For 10 crystals that contain manganese, the band gap on the k-point mesh and maximum atomic spin moment were calculated with r2SCAN using VASP, and the results are given in the following table. Prior to these calculations, PBE+U had been used to relax the crystal structures. Gaps under 0.1 eV are given as zero. The mean atomic mass was determined from the chemical formula and not from the calculations. The calculations said nothing about whether all of these crystals could be made. Several of them had only been proposed on paper.

```
crystal               mean atomic mass (u)  gap on the k-point mesh (eV)  max. spin moment of an atom (μB)
MnGaF5 (Cmcm)                        31.38                           3.0                              4.64
MnPdF4 (I4/mcm)                      39.56                           1.2                              4.63
MnNiW2O8 (C2/m)                      50.78                           1.5                              4.52
CaMn3PtO6 (R-3c)                     45.09                           1.8                              4.51
Cs2MnCo2O4 (Cc)                      55.85                           1.3                              4.38
Mn5Zn3Ni4O16 (P-4m2)                 34.34                           0.0                              4.32
MgMnFe4O8 (F-43m)                    30.76                           0.6                              4.27
SrMn7O12 (Im-3)                      33.21                           0.0                              3.89
RbMgMnF6 (Imma)                      30.97                           1.1                              3.73
RbSrMnO3 (Cmce)                      46.00                           0.0                              3.63
```

Averaged over the 7 crystals that contain oxygen, the band gap on the k-point mesh was 0.7 eV, and over the remaining ones 1.8 eV. On the whole, where the band gap on the k-point mesh was larger, the maximum atomic spin moment was larger too. Compared with Mn5Zn3Ni4O16, RbMgMnF6 had a larger band gap on the k-point mesh, 1.1 eV against 0.0 eV, and yet a smaller maximum atomic spin moment, 3.73 μB against 4.32 μB, contrary to the tendency.